# Crystals of space group P2_1/c: computed refractive index, minimum optical phonon frequency and band gap

The table lists the refractive index, minimum optical phonon frequency and band gap of 12 crystals of space group P2_1/c, which we calculate with PBEsol in the unnamed plane-wave code.

```
crystal    long-wavelength refractive index  min. optical phonon at Γ (cm⁻¹)  band gap (eV)
SiO2                                  1.571                            20.84          5.642
GeO2                                  1.766                           -70.14          3.084
CO2                                   1.855                          -210.38          6.280
MgSc2GeO6                             2.145                           107.28          4.410
ZrSiO4                                2.183                          -101.94          2.588
SiGeO4                                2.194                           166.91          2.248
HfO2                                  2.225                           115.98          3.967
ZrO2                                  2.304                           107.09          3.588
TiSiO4                                2.430                           -86.98          1.488
NbSbO4                                2.484                            51.41          2.092
ScTaPb2O6                             2.596                           -25.42          2.549
BaSnS2                                2.790                            23.64          1.613
```

SiGeO4 has the highest minimum optical phonon frequency in the table (166.91 cm⁻¹), and CO2 has the lowest minimum optical phonon frequency (-210.38 cm⁻¹). In this table the refractive index and the minimum optical phonon frequency show no clear relation. The minimum optical phonon frequency changes direction within the series CO2 -210.38 cm⁻¹, SiO2 20.84 cm⁻¹, GeO2 -70.14 cm⁻¹, in which one element descends its group. We list imaginary phonon frequencies as negative numbers. Any negative entry therefore means that the structure is unstable in the given form.